Fermi velocity, degree of spin polarisation near the Fermi level and maximum atomic spin moment for crystals of space group F-43m

For 11 crystals of space group F-43m, the Fermi velocity, degree of spin polarisation near the Fermi level and maximum atomic spin moment were calculated in FLEUR with PBEsol. The results are tabulated here.

```
crystal   mean Fermi velocity (×10⁵ m/s)  degree of spin polarisation (%)  max. spin moment of an atom (μB)
Ti2TaW                               3.6                                0                              0.11
TaCoW2                               2.8                                5                              1.23
MgMn2Co                              1.5                               21                              3.18
MnNiRhSn                             4.1                               32                              3.57
CoAg2Sn                              4.3                               40                              0.87
MnCoNiGe                             2.9                               45                              3.15
FeCoNi2                              2.3                               66                              2.67
AlCoCuRh                             2.5                               72                              0.92
ErYInCd                              0.6                               85                              2.40
ErYCdHg                              0.7                               86                              2.39
Mn2CoSb                              1.3                               96                              2.92
```

A higher Fermi velocity mostly goes with a lower degree of spin polarisation near the Fermi level in this table. CoAg2Sn has a higher Fermi velocity than TaCoW2 (4.3 ×10⁵ m/s against 2.8 ×10⁵ m/s). Its degree of spin polarisation near the Fermi level is nevertheless higher: 40 % against 5 %. The same holds for MnCoNiGe against MgMn2Co: Fermi velocity 2.9 ×10⁵ m/s against 1.5 ×10⁵ m/s, hence higher for MnCoNiGe, while the degree of spin polarisation near the Fermi level of MnCoNiGe (45 %) is higher than the 21 % of MgMn2Co. CoAg2Sn has the highest Fermi velocity in the table (4.3 ×10⁵ m/s), and ErYInCd has the lowest Fermi velocity (0.6 ×10⁵ m/s).